## Maximum shift of a host atom and outward shift of the neighbours for a set of gallium vacancies

This table summarizes calculated values of maximum shift of a host atom and outward shift of the neighbours for 15 gallium vacancies. Each value comes from PBEsol, as implemented in Quantum ESPRESSO 7.5.

| crystal | crystal structure | defect | max. shift of a host atom (Å) | mean outward shift of neighbours (Å) |
|---|---|---|---|---|
| GaMo2C | P6_3/mmc | Ga vacancy, cell of 31 atoms | 0.041 | 0.002 |
| Al3GaO6 | R3 | Ga vacancy, cell of 39 atoms | 0.219 | 0.128 |
| LiGaPd2 | Heusler | Ga vacancy, cell of 31 atoms | 0.029 | -0.029 |
| TiGa | P4/mmm | Ga vacancy, cell of 31 atoms | 0.050 | -0.020 |
| Ga4As3P | Cm | Ga vacancy (site 2 of 4), cell of 31 atoms | 0.244 | -0.221 |
| Ga2PN | P3m1 | Ga vacancy (next to 4 N), cell of 31 atoms | 0.245 | 0.215 |
| GaP | zinc blende | Ga vacancy, cell of 31 atoms | 0.157 | -0.157 |
| Ga5InP6 | Pmm2 | Ga vacancy (site 2 of 3), cell of 23 atoms | 0.245 | -0.162 |
| GaIn2As3 | I-4m2 | Ga vacancy, cell of 29 atoms | 0.275 | -0.262 |
| Ga2SbP | P3m1 | Ga vacancy (next to 1 P and 3 Sb), cell of 35 atoms | 0.452 | -0.388 |
| Ga2O3 | R-3c | Ga vacancy, cell of 39 atoms | 0.258 | 0.157 |
| Ga3InO6 | R3 | Ga vacancy (site 2 of 3), cell of 39 atoms | 0.204 | 0.168 |
| ScGa2InO6 | P-3m1 | Ga vacancy, cell of 29 atoms | 0.212 | 0.118 |
| LaGaO3 | R-3c | Ga vacancy, cell of 29 atoms | 0.231 | 0.048 |
| GaN | zinc blende | Ga vacancy, cell of 31 atoms | 0.182 | 0.182 |

At one end of the range stands the Ga vacancy in Ga2PN, with an outward shift of the neighbours of 0.215 Å, and at the other the Ga vacancy in Ga2SbP, with -0.388 Å. There is no evident connection here between the outward shift of the neighbours and the maximum shift of a host atom.